For 15 point defects in crystals that contain molybdenum, the outward shift of the neighbours, defect formation energy and maximum shift of a host atom were calculated with rev-vdW-DF2 using Quantum ESPRESSO, and the results are given below.

```
crystal	crystal structure	defect	mean outward shift of neighbours (Å)	defect formation energy (eV)	max. shift of a host atom (Å)
TiMoTe4	P-6m2	Mo-on-Ti antisite, +1.5% biaxial strain in the (0001) plane, cell of 24 atoms	-0.018	1.6	0.0
Mo4Se7S	Pm	S-on-Se antisite (site 4 of 7), cell of 24 atoms	-0.024	-0.5	0.0
WMoSe2S2	P-6m2	Se-on-S antisite, cell of 24 atoms	0.026	0.6	0.0
Mo2TeSe3	P3m1	Se-on-Te antisite, cell of 24 atoms	-0.034	-0.9	0.0
MoSe2	P6_3/mmc	Se vacancy, +3.6% biaxial strain in the (0001) plane, cell of 23 atoms	-0.028	2.4	0.0
Mo4TeSe5S2	P3m1	S-on-Se antisite (site 2 of 5), cell of 36 atoms	-0.039	-0.5	0.0
MoTeSe	P-6m2	Se-on-Te antisite, cell of 24 atoms	-0.040	-0.8	0.0
MoSeS	P6_3mc	Se vacancy, cell of 23 atoms	-0.042	2.8	0.0
WMo3Se8	P-6m2	Se vacancy (site 1 of 4), cell of 35 atoms	-0.082	3.0	0.1
Mo2Te3S	P3m1	Te vacancy (site 2 of 3), cell of 23 atoms	-0.103	2.4	0.1
NbMoTe2Se2	P-6m2	Mo-on-Te antisite, cell of 24 atoms	-0.193	3.4	0.2
WMoTe4	P-6m2	Te vacancy (next to 3 W), cell of 23 atoms	-0.207	2.8	0.3
WMoTe2S2	P3m1	W vacancy, cell of 23 atoms	-0.012	3.0	0.3
ZrMoS4	P-6m2	Mo-on-S antisite (next to 3 Mo), cell of 24 atoms	-0.164	3.9	0.4
TiMoTe3Se	P3m1	Se vacancy, cell of 23 atoms	0.371	1.8	0.9
```

Crystals with a larger maximum shift of a host atom mostly had a higher defect formation energy as well. One exception was the Se vacancy in TiMoTe3Se: its maximum shift of a host atom was larger than that of the Se vacancy in WMo3Se8 (0.9 Å against 0.1 Å), yet its defect formation energy was lower (1.8 eV against 3.0 eV).

The mean defect formation energy was 1.1 eV for the 10 crystals that contain selenium, and 2.7 eV for the rest. The highest defect formation energy was found for the Mo-on-S antisite in ZrMoS4, at 3.9 eV. The lowest defect formation energy belonged to the Se-on-Te antisite in Mo2TeSe3, at -0.9 eV. Each defect was neutral, and its energy was calculated for atoms exchanged with the pure elements.